Films that contain niobium and their ionisation energy, electron affinity and surface energy

This update covers 9 films that contain niobium, with the ionisation energy, electron affinity and surface energy of each calculated with PBEsol in GPAW.

| crystal | crystal structure | film | ionisation energy (eV) | electron affinity (eV) | surface energy (J/m²) |
|---|---|---|---|---|---|
| NbCo2SbS2(100) | Pmn2_1 | 5.4 Å | 4.52 | 4.4 | 0.88 |
| NbCuO3(11-20) | R-3c | 7.7 Å | 5.62 | 4.7 | 0.92 |
| TaNbAg2O6(11-20) | R-3 | 8.2 Å | 6.01 | 4.3 | 1.00 |
| NaNbSe2(11-20) | P6_3/mmc | 7.0 Å | 3.49 | 3.5 | 1.09 |
| LiNbS2(11-20) | P6_3/mmc | 6.7 Å | 4.02 | 3.9 | 1.68 |
| NbSiC2(11-20) | R3m | 6.4 Å | 4.16 | 4.1 | 1.95 |
| TaNbAs2(010) | Imm2 | 3.4 Å | 4.97 | 4.9 | 1.98 |
| NbCoPb(110) | half-Heusler | 10.6 Å | 4.35 | 4.3 | 2.07 |
| NbN(110) | I4_1md | 5.1 Å | 3.05 | 2.9 | 3.13 |

None of the other crystals reaches the ionisation energy of TaNbAg2O6(11-20), which is 6.01 eV, and none goes below that of NbN(110), which is 3.05 eV. As a rough rule here, the higher the ionisation energy, the larger the electron affinity. Compare TaNbAg2O6(11-20) with TaNbAs2(010). The ionisation energy is higher for TaNbAg2O6(11-20) (6.01 eV against 4.97 eV), but the electron affinity of TaNbAg2O6(11-20) is smaller (4.3 eV against 4.9 eV).